Computed outward shift of the neighbours and maximum shift of a host atom for a set of point defects in crystals that contain oxygen

Calculated values of the outward shift of the neighbours and maximum shift of a host atom are presented for 12 point defects in crystals that contain oxygen. The calculations were carried out with VASP at the LDA level.

| crystal | crystal structure | defect | mean outward shift of neighbours (Å) | max. shift of a host atom (Å) |
|---|---|---|---|---|
| AgTcO4 | I4_1/a | Ag-on-Tc antisite, cell of 24 atoms | 0.26 | 0.59 |
| PbTiO3 | P4mm | Ti vacancy, cell of 29 atoms | 0.25 | 1.20 |
| Sr2MgWO6 | I4/m | Sr-on-Mg antisite, cell of 40 atoms | 0.17 | 0.33 |
| CuBiSeO | P4/nmm | Bi vacancy, cell of 31 atoms | 0.17 | 0.17 |
| MgGaInO4 | R3m | Ga vacancy, cell of 27 atoms | 0.14 | 0.42 |
| MgTiBi2O6 | R3 | Bi vacancy (site 1 of 2), cell of 29 atoms | 0.14 | 0.29 |
| LiInO | Cmmm | Li vacancy, −0.8% biaxial strain in the (110) plane, cell of 23 atoms | 0.13 | 0.41 |
| Ba2SrTi3O9 | P4mm | Ti vacancy (site 2 of 3), cell of 29 atoms | 0.12 | 0.20 |
| Si3GeO8 | C2/m | Si vacancy (site 2 of 2), cell of 35 atoms | 0.10 | 0.14 |
| Ca2Pt3O8 | R-3m | Ca vacancy, cell of 25 atoms | 0.09 | 0.15 |
| Re3MoO12 | Im-3m | O vacancy (next to 1 Mo and 1 Re), cell of 31 atoms | 0.08 | 0.09 |
| Hf2TiNbO8 | Pmmm | Ti-on-Hf antisite (site 1 of 2), cell of 36 atoms | -0.09 | 0.16 |

The outward shift of the neighbours is largest for the Ag-on-Tc antisite in AgTcO4, at 0.26 Å, and smallest for the Ti-on-Hf antisite in Hf2TiNbO8, at -0.09 Å. A larger outward shift of the neighbours is, for the most part, accompanied by a larger maximum shift of a host atom. The Bi vacancy in CuBiSeO and the Li vacancy in LiInO run counter to this tendency. The outward shift of the neighbours of the Bi vacancy in CuBiSeO (0.17 Å) exceeds that of the Li vacancy in LiInO (0.13 Å), whereas the maximum shift of a host atom of the Bi vacancy in CuBiSeO (0.17 Å) is smaller than that of the Li vacancy in LiInO (0.41 Å).